## The Debye temperature, minimum optical phonon frequency and longitudinal speed of sound of crystals of four elements

Here are 19 crystals of four elements, each with its Debye temperature, minimum optical phonon frequency and longitudinal speed of sound as calculated using MACE-MPA-0 in MACE.

```
crystal             elastic Debye temperature (K)  min. optical phonon at Γ (cm⁻¹)  longitudinal speed of sound (km/s)
K4ZnAsP (R3m)                                 190                            44.60                                3.39
NiAu2PdSn4 (P-3m1)                            200                            50.49                                3.48
ZnSnAsP (R3m)                                 245                            58.93                                4.05
Ga4Sb2AsP (Cm)                                275                            50.29                                4.35
HfWCN (P3m1)                                  362                            88.08                                4.76
Y2HfSiO7 (Cm)                                 365                            89.55                                5.54
Li2Al2SeS3 (C2)                               367                            98.54                                5.52
NaNdTa2O6 (Fm-3m)                             398                          -167.02                                5.98
LuGa2InO6 (Cm)                                406                            78.00                                5.29
LuNb2AlO8 (Cm)                                443                            87.85                                6.47
YScIn2O6 (R3)                                 461                           133.98                                6.40
Ba2AlRuO6 (Fm-3m)                             486                           126.28                                6.19
YScIn2N4 (P2/m)                               487                            85.34                                6.11
LuSc2AlO6 (P-6m2)                             509                          -108.59                                6.83
TiNbAsC (P4/mmm)                              513                          -221.49                                6.90
KZr2AlO6 (Fm-3m)                              516                          -252.85                                7.38
LuYAl2O6 (Pm)                                 533                            77.79                                6.84
LaMg2SbO6 (R-3)                               535                           101.44                                6.76
Zr3Nb2Cr3N8 (Pm)                              554                            62.57                                7.01
```

- On the whole, crystals with a higher longitudinal speed of sound also have a higher Debye temperature, though the rule is not strict.
- The trend is not without exceptions. The longitudinal speed of sound of LuNb2AlO8 is higher than that of YScIn2N4, 6.47 km/s compared with 6.11 km/s, but the Debye temperature of LuNb2AlO8 is lower: 443 K against 487 K.
- A mean Debye temperature of 237 K for the 3 crystals that contain phosphorus compares with 446 K for all the others.

In the table of phonon frequencies, a negative value stands for an imaginary frequency, which means the structure is not stable in this form.